This table covers 10 crystals of space group P4/mmm. It gives their volume per atom and density, calculated with PBE. The program was the unnamed code. Unlike the other columns, the mean atomic mass follows from the formula. PBE usually gives volumes slightly larger than measured. Densities are therefore slightly too low.

| crystal | volume per atom (Å³) | mean atomic mass (u) | density (g/cm³) |
|---|---|---|---|
| Ca | 42.7 | 40.08 | 1.56 |
| B6C | 6.9 | 10.98 | 2.63 |
| AlO2 | 9.3 | 19.66 | 3.52 |
| Sr2Si4Bi | 27.7 | 70.94 | 4.26 |
| Cr2AlC | 12.9 | 35.75 | 4.60 |
| Sn4Te | 37.8 | 120.49 | 5.29 |
| In2SiS | 22.6 | 72.45 | 5.33 |
| CdC3 | 11.0 | 37.11 | 5.60 |
| Cd | 27.2 | 112.41 | 6.86 |
| WMo3 | 15.9 | 117.92 | 12.33 |

In most cases a higher mean atomic mass goes with a larger volume per atom. This is a tendency, not a law. Not every pair fits. For WMo3 the mean atomic mass is 117.92 u and the volume per atom is 15.9 Å³. For Ca they are 40.08 u and 42.7 Å³. The volume per atom of WMo3 is smaller, although its mean atomic mass is higher. Of all entries, Ca has the largest volume per atom: 42.7 Å³. At the other end is B6C, with 6.9 Å³.